## Point defects in crystals that contain sulfur, calculated change in volume per atom and distance to the site's neighbours

Below are 10 point defects in crystals that contain sulfur with their change in volume per atom and distance to the site's neighbours. Each value was computed in VASP at the PBEsol level.

| crystal | crystal structure | defect | change in volume (%) | mean distance to neighbours (Å) |
|---|---|---|---|---|
| LiPt2S3 | R-3m | 25% Co | -2.447 | 2.20 |
| Cd6Te2SeS3 | P3m1 | Zn-doped, cell of 36 atoms | -1.259 | 2.47 |
| CdPbS2 | R-3m | Bi-doped, cell of 28 atoms | -0.068 | 2.85 |
| NiS | R3m | 6.67% Cu | 0.847 | 2.39 |
| Sn4TeS7 | R3m | Bi-doped, cell of 24 atoms | 1.385 | 2.78 |
| Zn2SeS | R3m | 14.3% Bi | 2.277 | 2.60 |
| Zn3Se2S | P3m1 | Cl-doped, cell of 24 atoms | 3.011 | 2.56 |
| MgCdSeS | R3m | 25% Br | 3.869 | 2.82 |
| MgZn7Se2S6 | P3m1 | 16.7% Sb | 4.180 | 2.62 |
| Co3S4 | Fd-3m | 16.7% Al | 6.622 | 2.25 |

The distance to the site's neighbours gives no useful guide to the change in volume per atom for these crystals. The distance to the site's neighbours spans from 2.20 Å for LiPt2S3 with 25% Co to 2.85 Å for Bi-doped CdPbS2.